## Computed volume per atom and density for crystals that contain hydrogen

Using PBE in VASP, we calculated the volume per atom and density of 8 crystals that contain hydrogen, and the results are listed below. For mean atomic mass, the formula is all that is needed, so this column is not a calculated property.

```
crystal  structure  volume per atom (Å³)  mean atomic mass (u)  density (g/cm³)
NaH3          C2/m                  15.0                  6.50              0.7
AlH3          Pnnm                   9.5                  7.50              1.3
AlH2          Pnnn                  14.6                  9.67              1.1
CaH           Cmcm                  18.0                 20.54              1.9
CaH      NiAs type                  17.4                 20.54              2.0
Ga2SnH6      Fm-3m                  11.8                 29.36              4.1
Hf2H3          R32                  10.1                 72.00             11.8
Ta2H3       P4/mmm                  10.1                 72.98             12.0
```

Crystals with a higher mean atomic mass tend to have a higher density as well, though there are exceptions. Exceptions exist. Take AlH2: its mean atomic mass, 9.67 u, is higher than that of AlH3, 7.50 u. Yet its density, 1.1 g/cm³, is lower than that of AlH3, 1.3 g/cm³.

Although the atoms of AlH2 are heavier than those of AlH3, AlH2 is less dense. This comes down to volume alone: 14.6 Å³ per atom against 9.5 Å³. Density is mean atomic mass divided by volume per atom, and here the volume difference wins. For density, the extremes are Ta2H3 (12.0 g/cm³), with the highest value, and NaH3 (0.7 g/cm³), with the lowest value.

PBE usually gives volumes slightly larger than measured, so densities come out slightly too low.